Computed density and volume per atom of crystals that contain rubidium

UPET calculations at the PET-OMAD-S level provide the density and volume per atom listed here for 7 crystals that contain rubidium. The column for mean atomic mass is derived from the formula alone.

| crystal | structure | density (g/cm³) | volume per atom (Å³) | mean atomic mass (u) |
|---|---|---|---|---|
| RbKTe | half-Heusler | 2.955 | 47.2 | 84.06 |
| Rb2S3 | Cmc2_1 | 3.037 | 29.2 | 53.42 |
| Rb6Te2Se | Immm | 3.318 | 47.1 | 94.11 |
| RbKBrF | Pmmm | 3.499 | 26.5 | 55.87 |
| Rb2SeBr6 | Fm-3m | 4.220 | 31.9 | 81.04 |
| Cs3RbPb4Br12 | Im-3m | 4.663 | 40.5 | 113.59 |
| RbLiTa2O6 | Pmm2 | 7.176 | 12.7 | 55.03 |

Of all entries, RbKTe has the largest volume per atom, at 47.2 Å³, and RbLiTa2O6 the smallest, at 12.7 Å³. As a rule, a larger volume per atom goes with a higher mean atomic mass in this table, though not in every case. Not every pair follows this. For RbKTe, the volume per atom is larger than for Cs3RbPb4Br12 (47.2 Å³ against 40.5 Å³), but the mean atomic mass is lower (84.06 u against 113.59 u).